Consider the following 10 crystals that contain titanium. Their Fermi velocity and maximum atomic spin moment were calculated using VASP at the LDA level, and the results are given in the table.

| crystal | structure | mean Fermi velocity (×10⁵ m/s) | max. spin moment of an atom (μB) |
|---|---|---|---|
| TiFeRhRe | P4mm | 2.271 | 1.11 |
| TiFeIrRe | P4mm | 2.347 | 0.96 |
| TiFeNiRe | P4mm | 2.008 | 0.94 |
| CsTiSeO | Pmm2 | 2.092 | 0.40 |
| TiAlCo2 | P4/mmm | 2.604 | 0.15 |
| TiCu | Pmma | 2.865 | 0.00 |
| TiCo3 | Cu3Au type | 2.413 | 0.00 |
| TiBr2 | CdI2 type | 2.528 | 0.00 |
| MgTi | P4/mmm | 2.794 | 0.00 |
| LiTiTe2 | P-3m1 | 3.325 | 0.00 |

- Looking down the Fermi velocity column, the values run from 2.008 ×10⁵ m/s for TiFeNiRe up to 3.325 ×10⁵ m/s for LiTiTe2.
- Crystals with a higher Fermi velocity tend, on the whole, to have a smaller maximum atomic spin moment.
- Compare TiFeRhRe with TiFeNiRe: TiFeRhRe has the higher Fermi velocity, 2.271 ×10⁵ m/s as against 2.008 ×10⁵ m/s, and yet its maximum atomic spin moment (1.11 μB) is larger than that of TiFeNiRe (0.94 μB).
- Splitting the table, the mean Fermi velocity is 2.209 ×10⁵ m/s for the 3 crystals that contain rhenium and 2.660 ×10⁵ m/s for the remaining ones.